## Computed volume per atom, density of states near the Fermi level and density for crystals that contain tantalum

The table holds 8 crystals that contain tantalum. It lists their volume per atom, density of states near the Fermi level and density. GPAW was used to compute these with PBE+D3(BJ). Mean atomic mass is taken from the formula. It is not part of the computed results.

| crystal | structure | mean atomic mass (u) | volume per atom (Å³) | DOS within 0.2 eV of the Fermi level (states/eV per atom) | density (g/cm³) |
|---|---|---|---|---|---|
| TaPtAs2Br2 | Pm | 114.3 | 22.32 | 0.38 | 8.502 |
| TaSbAs2I2 | P-6m2 | 117.7 | 28.06 | 0.75 | 6.966 |
| TaIrS4 | P2/m | 83.6 | 18.19 | 0.25 | 7.628 |
| TaSbSe4 | Cm | 103.1 | 24.09 | 0.34 | 7.106 |
| TaBiH2S6 | R3 | 58.4 | 17.25 | 0.59 | 5.624 |
| TaVTe4 | P2/m | 123.7 | 24.67 | 0.55 | 8.329 |
| Ta2NbTe6 | Cm | 135.6 | 24.90 | 0.38 | 9.043 |
| Ta2TeSe2S | P3m1 | 113.3 | 21.38 | 0.80 | 8.797 |

The volume per atom ranges from 17.25 Å³ to 28.06 Å³. The low end is TaBiH2S6. The high end is TaSbAs2I2. Crystals with a higher mean atomic mass mostly have a larger volume per atom as well. This is a tendency, not a strict rule. TaPtAs2Br2 and TaSbSe4 go against this tendency. TaPtAs2Br2 has the higher mean atomic mass, 114.3 u against 103.1 u. Yet its volume per atom is smaller, 22.32 Å³ against 24.09 Å³. Among the crystals here, 3 contain sulfur. For these, the volume per atom averages 18.94 Å³. For all others it averages 24.81 Å³.